### Films with (0001) faces that contain oxygen: mean nearest-neighbour distance, band gap and ionisation energy

We start from a table of 11 films with (0001) faces that contain oxygen. For each one it gives the mean nearest-neighbour distance, band gap and ionisation energy, as calculated with PBEsol in VASP 6.6.1.

<table>
<tr><th>crystal</th><th>crystal structure</th><th>film</th><th>mean nearest-neighbour distance (Å)</th><th>band gap (eV)</th><th>ionisation energy (eV)</th></tr>
<tr><td>GeO2(0001)</td><td>P3_121</td><td>5.7 Å</td><td>1.700</td><td>2.1</td><td>8.15</td></tr>
<tr><td>In2O3(0001)</td><td>R-3c</td><td>7.3 Å</td><td>2.068</td><td>1.6</td><td>6.77</td></tr>
<tr><td>Mg2Pt3O8(0001)</td><td>R-3m</td><td>14.5 Å</td><td>2.011</td><td>1.3</td><td>6.70</td></tr>
<tr><td>YOF(0001)</td><td>R-3m</td><td>12.5 Å</td><td>2.288</td><td>4.6</td><td>6.41</td></tr>
<tr><td>TiZnO3(0001)</td><td>R-3</td><td>4.6 Å</td><td>1.882</td><td>2.8</td><td>6.03</td></tr>
<tr><td>MgTiO3(0001)</td><td>R-3</td><td>13.9 Å</td><td>1.893</td><td>3.5</td><td>5.93</td></tr>
<tr><td>MgTi2SnO6(0001)</td><td>–</td><td>9 Å, Sn at the surface</td><td>1.916</td><td>2.8</td><td>5.84</td></tr>
<tr><td>Y3ScO6(0001)</td><td>–</td><td>10 Å, Sc at the surface</td><td>2.108</td><td>3.2</td><td>5.01</td></tr>
<tr><td>InAu3O2(0001)</td><td>R-3m</td><td>6.8 Å</td><td>2.070</td><td>0.5</td><td>4.78</td></tr>
<tr><td>YGa3O6(0001)</td><td>–</td><td>9 Å, Y at the surface</td><td>1.925</td><td>1.5</td><td>2.53</td></tr>
<tr><td>Y2Al8O15(0001)</td><td>–</td><td>11 Å, Y at the surface</td><td>1.858</td><td>0.7</td><td>1.76</td></tr>
</table>

If we sort the crystals by band gap, the mean nearest-neighbour distance goes up and down without a clear pattern. In this set, no crystal has a mean nearest-neighbour distance above that of YOF(0001) (2.288 Å), and none has one below that of GeO2(0001) (1.700 Å).